**Band gaps computed for crystals that contain hydrogen**

The table listed the band gaps of 11 crystals that contain hydrogen, calculated with LDA in GPAW 26.7.0. The geometries used here came from an earlier relaxation with rev-vdW-DF2. The column of mean atomic masses was obtained from the formulas, not from the calculations.

| crystal | band gap (eV) | mean atomic mass (u) |
|---|---|---|
| GeH4 (C2/c) | 1.292 | 15.3 |
| CdCuH2F2 (Cmmm) | 0.000 | 36.0 |
| NaBiHN (R3m) | 1.316 | 61.7 |
| AlGaAu6H12 (R-3m) | 0.000 | 64.5 |
| SnPbH8 (Amm2) | 0.000 | 33.4 |
| ZrH4 (Cmcm) | 1.220 | 19.1 |
| CdHgH2F2 (Cmmm) | 0.000 | 58.8 |
| PbHClO (Pnma) | 3.119 | 64.9 |
| Sn2H2S (C2/m) | 0.285 | 54.3 |
| GePbH8 (Amm2) | 0.000 | 28.8 |
| BeCdH2F2 (Cmmm) | 2.974 | 26.9 |

The band gap and the mean atomic mass showed no evident connection among these crystals. GeH4 and NaBiHN had nearly the same band gap, 1.292 eV and 1.316 eV, but clearly different values of mean atomic mass, 15.3 u and 61.7 u.

The band gaps from LDA were likely to be smaller than measured ones, which is usual for this method.